Formation energies across crystals that contain nitrogen

Take 8 crystals that contain nitrogen. Their formation energies, as listed below, were obtained from PBEsol calculations in GPAW. The mean atomic mass needs no calculation of this kind. You can read it off the formula.

```
crystal   structure  mean atomic mass (u)  formation energy (eV/atom)
ZnGeN2         Ima2                  41.5                       0.173
CaZn2N2        P2/m                  39.8                      -0.222
NbAlCN       P4/mmm                  36.5                      -0.661
CsReN2F2       C2/c                  64.2                      -1.093
AlB2N3        I-4m2                  15.1                      -1.095
ZrTa5N6        C2/m                  90.0                      -1.206
Ta5NbN6        Pmm2                  90.1                      -1.338
Ti4AlN3    P6_3/mmc                  32.6                      -1.618
```

ZnGeN2 has the highest formation energy here, 0.173 eV/atom. Ti4AlN3 has the lowest, -1.618 eV/atom. The mean atomic mass and the formation energy do not track each other here. Knowing one tells you little about the other.